Distance to the site's neighbours and change in volume per atom for a set of point defects in crystals that contain boron

Values: distance to the site's neighbours and change in volume per atom of 8 point defects in crystals that contain boron, obtained from SevenNet-0 calculations run in SevenNet.

| crystal | crystal structure | defect | mean distance to neighbours (Å) | change in volume (%) |
|---|---|---|---|---|
| Ta3Ru5B2 | P4/mbm | Hf-doped, cell of 40 atoms | 2.69 | 0.3 |
| Ni2B | I4/mcm | Zn-doped, cell of 24 atoms | 2.51 | 1.3 |
| Zr2HfMoB8 | Pmmm | 25% Ta | 2.50 | -1.8 |
| AlBN2 | P-4m2 | 25% O, −1% biaxial strain in the (001) plane | 1.89 | 0.8 |
| Re7B3 | P6_3mc | 8.33% S | 2.32 | 1.2 |
| MgB4 | Pnma | Sn-doped, cell of 40 atoms | 2.39 | 4.5 |
| HfB2 | P6/mmm | Al-doped, cell of 54 atoms | 2.03 | 2.1 |
| ScB3O6 | C2 | Pb-doped, cell of 40 atoms | 2.41 | 4.6 |

The largest change in volume per atom belongs to Pb-doped ScB3O6 (4.6 %), the smallest to Zr2HfMoB8 with 25% Ta (-1.8 %). These data show no clear trend of distance to the site's neighbours with change in volume per atom.